Listed here are densities of states near the Fermi level for 14 crystals that contain niobium. They were obtained from calculations with Elk 10.4.9 at the PBEsol level. All calculations used geometries relaxed beforehand with r2SCAN. The mean atomic mass is not a calculated quantity. It follows directly from the chemical formula.

| crystal | mean atomic mass (u) | DOS within 0.2 eV of the Fermi level (states/eV per atom) |
|---|---|---|
| TiNbMo2 (Imm2) | 83.2 | 0.864 |
| NbW2 (cubic Laves) | 153.5 | 1.154 |
| TaNb3C2N2 (Pmm2) | 64.0 | 0.552 |
| Hf4NbN5 (I4/mmm) | 87.7 | 0.289 |
| Nb3Pd (Cmmm) | 96.3 | 0.853 |
| Nb2Ag (Fmmm) | 97.9 | 0.683 |
| NbPbO3 (cubic perovskite) | 69.6 | 0.402 |
| Hf2NbVC4 (Pmmm) | 68.6 | 0.398 |
| Nb2VN3 (R32) | 46.5 | 0.149 |
| NbSi2 (I4/mmm) | 49.7 | 0.316 |
| Ti3Nb3C4 (P-3m1) | 47.0 | 0.459 |
| ScNbB4 (P6/mmm) | 30.2 | 0.161 |
| NbO2 (I4_1/amd) | 41.6 | 0.253 |
| Nb6CoCu (Pm-3) | 85.0 | 0.960 |

At the upper end of the density of states near the Fermi level range is NbW2 with 1.154 states/eV per atom. At the lower end is Nb2VN3 with 0.149 states/eV per atom. There is a tendency for the density of states near the Fermi level to be higher in crystals whose mean atomic mass is higher, with some exceptions. Hf4NbN5 and TaNb3C2N2 do not follow this tendency. Hf4NbN5 has the higher mean atomic mass (87.7 u against 64.0 u), but its density of states near the Fermi level (0.289 states/eV per atom) is lower than that of TaNb3C2N2 (0.552 states/eV per atom).